Tabulated density, net spin moment per atom and volume per atom of crystals that contain titanium

For 6 crystals that contain titanium, the density, net spin moment per atom and volume per atom were calculated with optB88-vdW in SIESTA. The values are collected in the following table. The mean atomic mass in the table is not a calculated result but follows directly from the chemical formula.

| crystal | mean atomic mass (u) | density (g/cm³) | net moment per atom (μB) | volume per atom (Å³) |
|---|---|---|---|---|
| Ti2Br3Cl3 (Pm) | 55 | 3.547 | 0.0 | 25.850 |
| Ti2I2BrCl3 (Pm) | 67 | 3.809 | 0.0 | 29.197 |
| TiCl3 (R-3) | 39 | 2.834 | 0.2 | 22.593 |
| TiNbV2O8 (Immm) | 31 | 4.784 | 0.2 | 10.721 |
| HfTiCr2N4 (P2/m) | 48 | 8.187 | 0.5 | 9.796 |
| TiMnCo2 (Heusler) | 55 | 7.408 | 1.2 | 12.366 |

In general, a larger net spin moment per atom goes with a smaller volume per atom, although the trend is not strict. The trend does not hold for TiMnCo2 and TiNbV2O8. Although the net spin moment per atom of TiMnCo2 is larger, at 1.2 μB compared with 0.2 μB, its volume per atom is larger: 12.366 Å³ against 10.721 Å³. With 29.197 Å³, the volume per atom of Ti2I2BrCl3 is the largest in the table. That of HfTiCr2N4, 9.796 Å³, is the smallest.